This brief collects calculated values of lattice parameter a, Fermi velocity and density for 10 crystals of space group I-4m2. All calculations were done with WC in SIESTA.

```
crystal   a (Å)  mean Fermi velocity (×10⁵ m/s)  density (g/cm³)
MnFePd2  3.7175                           3.052             9.86
MnFePt2  3.7347                           3.313            15.01
TiSi     4.8128                           3.930             4.04
InNiAu2  4.0313                           6.570            14.41
PtSi     4.7668                           7.536            11.94
InSi     5.3602                          10.414             5.61
InAgAu2  4.1062                          11.211            14.15
GaSi     5.0152                          11.702             4.81
SiSn     5.3580                          12.516             5.63
SiGe     4.9861                          13.175             4.89
```

- The highest Fermi velocity in the table belongs to SiGe, at 13.175 ×10⁵ m/s, and the lowest to MnFePd2, at 3.052 ×10⁵ m/s.
- On the whole, the Fermi velocity and the lattice parameter a rise together: a higher Fermi velocity mostly goes with a larger lattice parameter a.
- One exception is SiGe. Its Fermi velocity of 13.175 ×10⁵ m/s is higher than the 10.414 ×10⁵ m/s of InSi, but its lattice parameter a, 4.9861 Å, is smaller than that of InSi, 5.3602 Å.
- The mean Fermi velocity is 9.879 ×10⁵ m/s among the 6 crystals that contain silicon and 6.037 ×10⁵ m/s among those that do not.